**The shear modulus, Poisson's ratio and elastic constant C44 of crystals that contain sulfur**

This table gives the shear modulus, Poisson's ratio and elastic constant C44 of 9 crystals that contain sulfur. The figures were calculated, using PBEsol within the unnamed code.

\begin{tabular}{lrrr}
\hline
crystal & shear modulus (GPa) & Poisson's ratio & C44 (GPa) \\
\hline
Sc3S2 (R-3m) & 48 & 0.272 & 52 \\
CuSiAsS (R3m) & 42 & 0.290 & 36 \\
Zn6Se5S (P3m1) & 29 & 0.310 & 24 \\
GaTlCu2S4 (I-42m) & 28 & 0.334 & 40 \\
AgGaS2 (P3m1) & 26 & 0.364 & 17 \\
CaHgSO (P6\_3mc) & 20 & 0.366 & 15 \\
Hg4Se3S (P3m1) & 14 & 0.377 & 12 \\
NbInS4 (I-4) & 10 & 0.219 & 12 \\
NaLiS2 (P6\_3/mmc) & 7 & 0.403 & 2 \\
\hline
\end{tabular}

The shear modulus and the elastic constant C44 tend to rise together: a higher shear modulus mostly goes with a higher elastic constant C44. The trend does not hold for CuSiAsS and GaTlCu2S4. Although the shear modulus of CuSiAsS is higher (42 GPa against 28 GPa), its elastic constant C44 of 36 GPa is lower than the 40 GPa of GaTlCu2S4. Of the crystals listed, Sc3S2 has the highest elastic constant C44 (52 GPa) and NaLiS2 the lowest (2 GPa).